**How crystals that contain aluminium compare in formation energy, mean nearest-neighbour distance and density of states near the Fermi level**

What follows are the calculated formation energy, mean nearest-neighbour distance and density of states near the Fermi level of 19 crystals that contain aluminium. The method was r2SCAN, and the program was the unnamed code. The mean atomic mass is not a computed result. It follows directly from each formula.

| crystal | mean atomic mass (u) | formation energy (eV/atom) | mean nearest-neighbour distance (Å) | DOS within 0.2 eV of the Fermi level (states/eV per atom) |
|---|---|---|---|---|
| AlGa2AsN2 (P3m1) | 44.89 | −0.5099 | 2.00 | 0.09 |
| Al2InAsN2 (P3m1) | 45.29 | −0.4619 | 2.07 | 0.10 |
| Ti4AlRu5 (P4/mmm) | 72.38 | −0.8592 | 2.62 | 0.25 |
| AlCu3 (Pm-3n) | 54.41 | −0.1496 | 2.37 | 0.26 |
| Al7Ir (Cmmm) | 47.64 | −0.2553 | 2.74 | 0.31 |
| HfTiAl4 (F-43m) | 55.71 | −0.4495 | 2.74 | 0.34 |
| Al3CuPtRh (P4mm) | 73.75 | −0.7993 | 2.59 | 0.34 |
| TiAl5Rh (P4/mmm) | 40.81 | −0.6117 | 2.58 | 0.35 |
| TiTaAl4 (Amm2) | 56.12 | −0.3849 | 2.72 | 0.38 |
| HfAl3 (Cu3Au type) | 64.86 | −0.4121 | 2.87 | 0.41 |
| TaCrAlC (P6_3mc) | 67.98 | −0.2942 | 2.19 | 0.49 |
| Al6CoNiRu (Imm2) | 42.29 | −0.3230 | 2.44 | 0.53 |
| Al2PtRh (C2/m) | 87.99 | −0.8044 | 2.58 | 0.54 |
| Al2CuMo2 (I4mm) | 61.88 | −0.0515 | 2.65 | 0.58 |
| Al3CoNi2 (P-3m1) | 42.88 | −0.6010 | 2.45 | 0.64 |
| AlWN2 (P3m1) | 59.71 | −0.7326 | 1.89 | 0.65 |
| TiAlCu (I4mm) | 46.13 | −0.3178 | 2.59 | 0.65 |
| Ti2Al5Ru (P4/mmm) | 41.46 | −0.3861 | 2.72 | 0.80 |
| V3Al (Pm-3n) | 44.95 | −0.1623 | 2.46 | 1.82 |

The density of states near the Fermi level is highest for V3Al (1.82 states/eV per atom) and lowest for AlGa2AsN2 (0.09 states/eV per atom). For this set of crystals, the density of states near the Fermi level does not track the formation energy.